### Band gap and effective hole mass of crystals of space group R3 that contain nitrogen

Calculation setup: LDA, code SIESTA 5.4.2. The table gives band gap and effective hole mass for 6 crystals of space group R3 that contain nitrogen. All calculations use structures relaxed previously with PBEsol.

```
crystal,band gap (eV),hole mass (mₑ)
AlGa5N6,2.4,0.472
AlGa2N3,2.7,0.518
AlIn2N3,0.8,0.346
ScGa5N6,2.3,0.551
Ga5InN6,1.5,0.397
Sc2AlN3,1.3,0.455
```

Crystals with a larger band gap tend to have a larger effective hole mass as well, though not without exceptions. The tendency breaks for AlGa5N6 and ScGa5N6. Although the band gap of AlGa5N6 (2.4 eV) is larger than that of ScGa5N6 (2.3 eV), the effective hole mass of AlGa5N6 (0.472 mₑ) is smaller than that of ScGa5N6 (0.551 mₑ). The effective hole mass of ScGa5N6 is the largest in the set (0.551 mₑ), and that of AlIn2N3 is the smallest (0.346 mₑ).